## Minimum direct gap and effective hole mass computed for crystals that contain gallium

The minimum direct gap and effective hole mass of 11 crystals that contain gallium are given in the table. All of them were obtained from calculations with PBE in SIESTA. For the crystal structures, a relaxation with another method, PBEsol, was done first.

```
crystal           minimum direct gap (eV)  hole mass (mₑ)
Sc2GaBN4 (Pm)                         1.8            1.17
Ga2O3 (R-3c)                          2.9            1.39
GaAlN2 (R3m)                          2.8            0.51
Zn2Ga2CdO6 (R3m)                      0.3            0.66
ScAl2GaN4 (P4mm)                      0.7            0.32
Zn3Ga2O6 (R3m)                        1.2            1.04
GaIn2BN4 (P3m1)                       0.5            0.29
LiGaSeS (Pmn2_1)                      0.9            0.80
YSc3GaN5 (Cm)                         1.3            0.48
LuAlGa2O6 (R3)                        3.3            1.99
ScGaN2 (P3m1)                         2.3            2.36
```

The effective hole mass ranges from 0.29 mₑ for GaIn2BN4 up to 2.36 mₑ for ScGaN2. There is a tendency for a larger effective hole mass to go with a larger minimum direct gap. It is a tendency, not a strict rule. Compare Zn3Ga2O6 with GaAlN2: the effective hole mass is 1.04 mₑ for Zn3Ga2O6 and 0.51 mₑ for GaAlN2, so Zn3Ga2O6 has the larger effective hole mass. Even so, its minimum direct gap of 1.2 eV is smaller than the 2.8 eV of GaAlN2.